Point defects in crystals that contain silicon and their distance to the site's neighbours and change in volume per atom

PBEsol calculations performed in VASP provide the distance to the site's neighbours and change in volume per atom of the 19 point defects in crystals that contain silicon collected here.

```
crystal    crystal structure                                           defect  mean distance to neighbours (Å)  change in volume (%)
ZrHfSi2O8              I-4m2                       Ge-doped, cell of 36 atoms                           1.7319                   1.3
TiSi5N8                   Pm                        C-doped, cell of 28 atoms                           1.8644                   1.1
ZrSiC2                   R3m                        N-doped, cell of 28 atoms                           1.9699                  -0.7
Si                  I4_1/amd                                         6.25% In                           2.7448                   5.1
Si2GeC                   R3m                                         7.14% Sb                           2.5042                   6.7
NiPtSi                 P-62m                       In-doped, cell of 27 atoms                           2.6869                   2.5
MgSiN2                Pna2_1                                         12.5% Al                           1.8636                   1.5
Si2N2O                Cmc2_1                                         8.33% Ga                           1.8670                   2.5
SrSi2                 P4_132                                         6.25% Ba                           3.3047                   0.7
Pt3IrSi4                  Pm                                         16.7% Ag                           2.6773                   1.1
SiGe5N8                   Pm                        B-doped, cell of 28 atoms                           1.6050                  -3.8
W3Mo2Si10               C2/m                                           10% Al                           2.6430                   1.1
MgSiO3                  C2/m                        N-doped, cell of 30 atoms                           1.6797                   0.7
Si9Ge                   Imm2                       Ga-doped, cell of 30 atoms                           2.3853                   0.4
CaIn2Si2                P4mm                                         12.5% Pb                           3.3066                  -0.1
Si5Ge4C                I-4m2                                           10% Ga                           2.4021                   0.5
Si2Sn                   F222  10% Bi, +1.6% biaxial strain in the (110) plane                           2.6907                   0.1
Si4GeSn3                  P2                                         8.33% As                           2.5606                  -1.4
SiO2                P4_12_12                                           25% Sb                           1.9858                   7.4
```

Within this set, the distance to the site's neighbours gives no useful indication of the change in volume per atom.